### Calculated density and mean nearest-neighbour distance for crystals of space group I-42m that contain oxygen

Using PBEsol in VASP 6.6.1, the density and mean nearest-neighbour distance were calculated for 9 crystals of space group I-42m that contain oxygen, and the results are tabulated below.

| crystal | density (g/cm³) | mean nearest-neighbour distance (Å) |
|---|---|---|
| Rb3NbO8 | 4.004 | 1.860 |
| KAg2AsO4 | 5.426 | 2.016 |
| BaAl2SnO6 | 6.149 | 2.023 |
| LaYGa2O6 | 6.836 | 2.043 |
| CaTi2PbO6 | 6.288 | 2.068 |
| Ba6TiSiO10 | 5.745 | 2.157 |
| NaLaZr2O6 | 5.462 | 2.175 |
| CsYSn2O6 | 6.833 | 2.191 |
| NaLaPb2O6 | 7.742 | 2.235 |

The mean nearest-neighbour distance and the density broadly move together: crystals with a larger mean nearest-neighbour distance generally have a higher density. NaLaZr2O6 and LaYGa2O6 run against this: NaLaZr2O6 has the larger mean nearest-neighbour distance (2.175 Å against 2.043 Å), yet its density is lower, 5.462 g/cm³ against 6.836 g/cm³. The 3 crystals that contain lanthanum have a mean density of 6.680 g/cm³, against 5.741 g/cm³ for the others.